The table below holds calculated values of substitution energy, change in volume per atom, maximum gap near the Fermi level and distance to the site's neighbours for 9 point defects in crystals that contain lithium. All of them come from PBE runs in VASP.

| crystal | crystal structure | defect | substitution energy (eV) | change in volume (%) | max. gap near the Fermi level (eV) | mean distance to neighbours (Å) |
|---|---|---|---|---|---|---|
| Li2TaNbO6 | R3 | As-doped, cell of 40 atoms | 6.33 | 7.801 | 1.3 | 2.6493 |
| LiAgF2 | I-42d | Cd-doped, cell of 32 atoms | 2.89 | 3.964 | 1.0 | 2.2151 |
| Li3PO4 | Pmn2_1 | As-doped, cell of 32 atoms | 3.98 | 2.282 | 4.9 | 1.7221 |
| LiNbO3 | R-3 | Na-doped, cell of 40 atoms | 0.39 | 2.173 | 4.0 | 2.3306 |
| LiP5 | Pna2_1 | Ge-doped, cell of 24 atoms | 1.03 | 1.120 | 0.2 | 2.4230 |
| LiPSe2 | Cc | I-doped, +2.4% biaxial strain in the (100) plane, cell of 32 atoms | 0.74 | 0.304 | 0.3 | 2.9348 |
| Li2S | antifluorite | Ni-doped, cell of 48 atoms | 2.83 | -0.700 | 1.7 | 2.4142 |
| Li2HfWO6 | R3 | V-doped, cell of 40 atoms | 3.77 | -1.366 | 2.3 | 2.0034 |
| NaLiNb2O6 | R3 | Zn-doped, cell of 40 atoms | 2.69 | -2.099 | 2.8 | 2.2291 |

Crystals with a larger maximum gap near the Fermi level mostly have a smaller distance to the site's neighbours. Na-doped LiNbO3 breaks the pattern relative to Cd-doped LiAgF2. Its maximum gap near the Fermi level is larger (4.0 eV against 1.0 eV), and still its distance to the site's neighbours is larger (2.3306 Å against 2.2151 Å).

The defect energies are for neutral defects, with atoms exchanged with the pure elements.